This table holds calculated Debye temperature, maximum zone-centre phonon frequency without LO shift and elastic constant C33 for 8 crystals of space group P-3m1. The method was PET-OMat-S, and the program was UPET 0.3.1. The mean atomic mass is not a calculated result. It follows from the formula.

| crystal | elastic Debye temperature (K) | max. phonon at Γ, no LO shift (cm⁻¹) | mean atomic mass (u) | C33 (GPa) |
|---|---|---|---|---|
| YScN2 | 698 | 590 | 40.5 | 359.1 |
| NiCu2Ag | 317 | 262 | 73.4 | 217.7 |
| SrAg2S2 | 240 | 243 | 73.5 | 87.3 |
| CdAuSn2 | 124 | 142 | 136.7 | 72.5 |
| MnCrBi2 | 200 | 211 | 131.2 | 70.7 |
| BaCaLi2As2 | 312 | 374 | 56.9 | 63.0 |
| CdPb2Te3 | 132 | 111 | 151.6 | 53.5 |
| HgSn2Se3 | 104 | 162 | 112.5 | 49.7 |

The elastic constant C33 spans from 49.7 GPa for HgSn2Se3 to 359.1 GPa for YScN2. A higher Debye temperature usually goes with a higher elastic constant C33 in this table. The trend fails for BaCaLi2As2 against CdAuSn2. Debye temperature: 312 K and 124 K. Elastic constant C33: 63.0 GPa and 72.5 GPa. The elastic constant C33 of BaCaLi2As2 is lower despite the higher Debye temperature. Debye temperature: 317 K for NiCu2Ag, 312 K for BaCaLi2As2. Elastic constant C33: 217.7 GPa and 63.0 GPa. Close in the first, clearly apart in the second.